### Results for crystals of four elements: band gap, effective hole mass and effective electron mass

For 15 crystals of four elements, the band gap, effective hole mass and effective electron mass were calculated with LDA in VASP. The results are given in the following table. The crystal structures used here had previously been relaxed with r2SCAN. The mean atomic mass listed in the table is obtained from the formula and not from the calculations.

| crystal | band gap (eV) | hole mass (mₑ) | mean atomic mass (u) | electron mass (mₑ) |
|---|---|---|---|---|
| Zn2AlAuTe4 (I-42m) | 0.58 | 0.15 | 108.1 | 0.05 |
| MgCd2HgSe4 (Cm) | 0.39 | 0.18 | 95.7 | 0.05 |
| HfSi2PbO8 (Imm2) | 1.42 | 1.69 | 47.5 | 0.29 |
| Sr2Sb2S3O2 (C2/m) | 1.01 | 0.59 | 60.8 | 0.35 |
| KScZr2O6 (Amm2) | 3.31 | 1.79 | 36.2 | 1.55 |
| Ga3InCd2S8 (C2) | 0.94 | 0.52 | 57.5 | 0.20 |
| AlGaIn4N6 (Cm) | 0.65 | 0.27 | 53.3 | 0.09 |
| KNaTeO3 (P3) | 3.43 | 1.90 | 39.6 | 1.39 |
| Cd12TeSeS10 (P1) | 0.53 | 0.26 | 78.2 | 0.08 |
| BaCaTi2O6 (Amm2) | 1.98 | 1.28 | 36.9 | 0.65 |
| TaNbH2O6 (R-3) | 1.99 | 0.71 | 37.2 | 0.52 |
| SrTiAl2O6 (P4/mmm) | 0.33 | 0.61 | 28.5 | 0.87 |
| Mg2AlAgS4 (I-42m) | 2.20 | 1.66 | 39.0 | 0.23 |
| Al3Ga2InP6 (P3m1) | 1.00 | 0.35 | 43.4 | 0.15 |
| La4C4S3O (Cm) | 1.85 | 2.20 | 59.7 | 2.42 |

The largest effective hole mass in the table belongs to La4C4S3O (2.20 mₑ). The smallest belongs to Zn2AlAuTe4 (0.15 mₑ). As a rule, though not without exceptions, the crystals with the larger effective hole mass are also those with the larger effective electron mass. The tendency is not followed by HfSi2PbO8 and SrTiAl2O6. Here HfSi2PbO8 has the larger effective hole mass, 1.69 mₑ compared with 0.61 mₑ, while its effective electron mass of 0.29 mₑ is smaller than the value of 0.87 mₑ for SrTiAl2O6. The comparison of Mg2AlAgS4 with Sr2Sb2S3O2 also runs counter to the tendency, since Mg2AlAgS4 has a larger effective hole mass than Sr2Sb2S3O2, 1.66 mₑ against 0.59 mₑ, but its effective electron mass of 0.23 mₑ is smaller than the 0.35 mₑ found for Sr2Sb2S3O2. The 8 crystals that contain oxygen have a mean effective hole mass of 1.35 mₑ, compared with 0.48 mₑ for the remaining crystals.